19 crystals that contain selenium, each with its density, volume per atom and formation energy. The numbers come from my PBEsol calculations in VASP 6.6.1.

| crystal | structure | density (g/cm³) | volume per atom (Å³) | formation energy (eV/atom) |
|---|---|---|---|---|
| Cd4Te3Se | Amm2 | 5.8 | 32.67 | -0.409 |
| Ga2CdSe4 | Aem2 | 5.3 | 25.22 | -0.569 |
| BaZrSe3 | P6_3/mmc | 5.7 | 27.15 | -1.628 |
| CaCrSe4 | I4_1/amd | 4.2 | 27.16 | -0.612 |
| Zn4TeSeS2 | P3m1 | 5.0 | 22.11 | -0.619 |
| ZnHg5Te3Se3 | Cm | 7.6 | 30.61 | -0.201 |
| Zn2Cu4SiGeSe8 | Amm2 | 5.5 | 21.14 | -0.359 |
| Nb2Se5 | Pmm2 | 5.4 | 25.53 | -0.385 |
| Ag2Se | P2_12_12_1 | 8.6 | 19.05 | -0.053 |
| AlAu2BSe4 | I-4 | 7.3 | 21.12 | -0.184 |
| Mg4Te3Se | P-6m2 | 4.8 | 24.41 | -0.919 |
| Mg2BeCd4Se7 | R3m | 4.8 | 25.99 | -0.727 |
| GaInTeSe | Ima2 | 6.1 | 26.61 | -0.356 |
| Ge3Sn3Te2Se3S | Amm2 | 6.0 | 25.38 | -0.249 |
| Zn4Be2Se3S3 | Cm | 4.5 | 18.92 | -0.776 |
| GeSn3Se3S5 | P1 | 4.9 | 23.38 | -0.338 |
| In4Cu4Te3SeS4 | P1 | 5.6 | 24.23 | -0.342 |
| Hg4Te2SeS | P4/mmm | 9.9 | 24.60 | -0.028 |
| Ge4SnTe4Se | R3m | 6.3 | 26.22 | -0.161 |

- The formation energy ranges from -1.628 eV/atom for BaZrSe3 to -0.028 eV/atom for Hg4Te2SeS.
- The formation energy and the density tend to rise together in this table.
- Compare GeSn3Se3S5 and BaZrSe3. The formation energy of GeSn3Se3S5 is higher (-0.338 eV/atom against -1.628 eV/atom), but its density, 4.9 g/cm³, is lower than that of BaZrSe3, 5.7 g/cm³.

I cannot tell from these calculations whether every crystal here can be made. Some of them exist only on paper.